I ran PBEsol calculations in GPAW 26.7.0 for 9 crystals of space group R3m. The table gives their Fermi velocity and mean nearest-neighbour distance.

```
crystal  mean Fermi velocity (×10⁵ m/s)  mean nearest-neighbour distance (Å)
SiGe2C                            8.707                               2.1032
HfGeSnC                           7.169                               2.2985
TiTaC2                            4.985                               2.0466
NbInSi2                           4.571                               2.5440
NbMoSiC                           3.619                               2.2590
TaVC2                             3.369                               1.9781
BaHfPCl                           3.203                               2.7321
V2GeC                             3.140                               2.1654
CdSnN2                            1.902                               2.0819
```

I see no clear relation between mean nearest-neighbour distance and Fermi velocity in this table. The mean nearest-neighbour distance hardly differs between SiGe2C and CdSnN2 (2.1032 Å and 2.0819 Å). The Fermi velocity does: 8.707 ×10⁵ m/s for SiGe2C, 1.902 ×10⁵ m/s for CdSnN2. The mean nearest-neighbour distance ranges from 1.9781 Å for TaVC2 to 2.7321 Å for BaHfPCl.